**Crystals of space group Fmmm: density and formation energy**

The density and formation energy given here for 11 crystals of space group Fmmm are computed values. They come from PET-MAD-S 1.6 calculations carried out with UPET 0.3.1.

| crystal | density (g/cm³) | formation energy (eV/atom) |
|---|---|---|
| CaSbBr | 4.6 | −1.305 |
| CaSbI | 4.8 | −1.019 |
| Ti4Si3Ge | 4.9 | −0.521 |
| In2TeS | 5.4 | −0.471 |
| TiMo4 | 9.0 | −0.062 |
| Ti3W4 | 12.8 | −0.042 |
| TaMo6 | 11.2 | −0.030 |
| NbW2Mo2 | 13.3 | −0.017 |
| WMo6 | 11.4 | −0.001 |
| W3Mo2 | 15.5 | 0.000 |
| AlCuSn | 6.6 | 0.119 |

The density of W3Mo2 is the highest in this set, at 15.5 g/cm³. At the other end, CaSbBr has a density of 4.6 g/cm³. There is a tendency for density and formation energy to move in the same direction. Crystals with a higher density mostly show a higher formation energy. An example against the trend is Ti3W4. Its density of 12.8 g/cm³ exceeds the 6.6 g/cm³ of AlCuSn. Its formation energy of −0.042 eV/atom is nonetheless lower than that of AlCuSn, which is 0.119 eV/atom. Of the crystals listed, 4 contain tungsten. These have a mean density of 13.2 g/cm³, compared with 6.6 g/cm³ for the remainder.